Calculations with G0W0@PBE in ABINIT supplied the band gaps for the 8 crystals with the wurtzite structure listed here. Before these calculations, the structures were relaxed with a different method, PBEsol. No calculation was needed for the mean atomic mass, which is fixed by the composition of each crystal.

```
crystal,mean atomic mass (u),band gap (eV)
LiCl,21.20,8.922
LiBr,43.42,7.349
LiI,66.92,6.391
AlP,28.98,2.773
AgCl,71.66,2.596
ZnSe,72.18,2.168
ZnTe,96.49,2.081
CuCl,49.50,1.448
```

The spread in band gap is bounded by CuCl, at 1.448 eV, and LiCl, at 8.922 eV. As a rule, though not without exceptions, the mean atomic mass falls as the band gap rises. The tendency does not hold everywhere. For AgCl, the band gap is 2.596 eV, above the 1.448 eV of CuCl, but the mean atomic mass of AgCl, 71.66 u, is higher than that of CuCl, 49.50 u. In the series LiCl 8.922 eV, LiBr 7.349 eV, LiI 6.391 eV, only one element changes, moving down a group of the periodic table, and the band gap falls at every step. For the 3 members of the table that contain lithium, the mean band gap comes to 7.554 eV. The other crystals reach a mean of 2.213 eV.